**Calculated density of states near the Fermi level and Fermi velocity of crystals of space group R3m**

Calculations with PBE in Quantum ESPRESSO give the density of states near the Fermi level and Fermi velocity of 9 crystals of space group R3m, collected in the table. All structures had been relaxed with PBEsol prior to these calculations. The mean atomic mass requires no calculation, as the formula determines it.

| crystal | DOS within 0.2 eV of the Fermi level (states/eV per atom) | mean atomic mass (u) | mean Fermi velocity (×10⁵ m/s) |
|---|---|---|---|
| Si3C | 0.2 | 24.1 | 7.5 |
| MoSiC2 | 0.4 | 37.0 | 3.1 |
| TiNbCN | 0.3 | 41.7 | 6.5 |
| TiNbSiC | 0.6 | 45.2 | 4.2 |
| ZrNbCN | 0.3 | 52.5 | 6.7 |
| HfCrNO | 0.4 | 65.1 | 2.6 |
| HfNbCN | 0.3 | 74.4 | 6.7 |
| NbSbF | 0.4 | 77.9 | 4.9 |
| HgPbTeSe | 0.3 | 153.6 | 6.0 |

Crystals with a higher Fermi velocity tend to have a lower density of states near the Fermi level. TiNbSiC departs from this trend: its Fermi velocity of 4.2 ×10⁵ m/s exceeds the 2.6 ×10⁵ m/s of HfCrNO, yet its density of states near the Fermi level of 0.6 states/eV per atom is higher than the 0.4 states/eV per atom of HfCrNO. The Fermi velocity spans from 2.6 ×10⁵ m/s for HfCrNO to 7.5 ×10⁵ m/s for Si3C.